Crystals that contain titanium: formation energy and minimum optical phonon frequency

Each row of the table is one of 7 crystals that contain titanium, and the columns give its formation energy and minimum optical phonon frequency. The numbers were calculated in the unnamed plane-wave code with PBEsol.

```
crystal,structure,formation energy (eV/atom),min. optical phonon at Γ (cm⁻¹)
TiAl5WMo,P4/mmm,-0.1759,114.6
TiWSi2,P-6m2,-0.3540,161.8
CsTi2PC,P4mm,-0.4394,55.1
TiTaSi2,Pmmm,-0.4656,-51.0
Ti2InC,P6_3/mmc,-0.7661,67.5
ZrTi2Pb3O9,P4/mmm,-2.3877,-204.4
Mg2ZrTiO6,P4/mmm,-2.5497,-302.1
```

As a rule, the minimum optical phonon frequency is higher where the formation energy is higher. This is a tendency, not a strict law. TiAl5WMo and TiWSi2 are an example where the tendency fails: the formation energy of TiAl5WMo is higher (-0.1759 eV/atom against -0.3540 eV/atom), and still its minimum optical phonon frequency, 114.6 cm⁻¹, is lower than the 161.8 cm⁻¹ found for TiWSi2. TiAl5WMo has the highest formation energy in the table, at -0.1759 eV/atom. The lowest formation energy belongs to Mg2ZrTiO6, at -2.5497 eV/atom. When a frequency in the phonon table is negative, read it as imaginary. This indicates that the crystal is not stable in the structure we computed.